The table below lists the formation energy, volume per atom and density of 16 crystals that contain ruthenium, all calculated with PBEsol in VASP.

```
crystal	structure	formation energy (eV/atom)	volume per atom (Å³)	density (g/cm³)
Ba4TiRuO8	Cmmm	-2.66	14.93	6.564
Ca2ZrRuO6	P4/mmm	-2.49	12.69	4.819
RuWMoO9	P4mm	-1.65	13.41	5.415
Ti2RuSeS2	C2	-0.96	14.95	6.290
Al8CoCuRh2Ru4	Cmmm	-0.73	12.95	7.601
Ni6IrRuSi8	Pm	-0.61	12.33	7.323
Co2Ni2RuSi10	R-3m	-0.50	13.09	5.221
CoNiRu2Si8	Cm	-0.50	13.50	5.580
ZrRu2N3	Immm	-0.35	10.18	9.121
Ta2RuCN2	Pm	-0.35	11.23	12.400
In3Ru	P4_2/mnm	-0.15	22.07	8.382
TaNbRu9W	P3m1	-0.11	14.17	13.352
RhRu5	P-6m2	0.00	13.35	12.610
RhRu3	Pmm2	0.01	13.35	12.624
RuMo	R-3m	0.14	14.36	11.389
Co2Ru	P-3m1	0.19	11.49	10.551
```

Of all the crystals here, TaNbRu9W has the highest density, at 13.352 g/cm³, and Ca2ZrRuO6 the lowest density, at 4.819 g/cm³. On the whole, crystals with a higher formation energy also have a higher density, though the rule is not strict. The comparison of Co2Ni2RuSi10 with Ba4TiRuO8 goes against the trend. With -0.50 eV/atom to -2.66 eV/atom, Co2Ni2RuSi10 has the higher formation energy, but with 5.221 g/cm³ to 6.564 g/cm³, its density is the lower of the two. A further exception comes from Co2Ru and TaNbRu9W. The formation energy of Co2Ru is higher, 0.19 eV/atom compared with -0.11 eV/atom, but its density of 10.551 g/cm³ is lower than the 13.352 g/cm³ found for TaNbRu9W. If the table is split in two, the 3 crystals that contain oxygen average 5.599 g/cm³ in density, while the remaining ones average 9.419 g/cm³.

Calculations of this kind cannot tell us whether all of these crystals can actually be made, and some of them exist only on paper.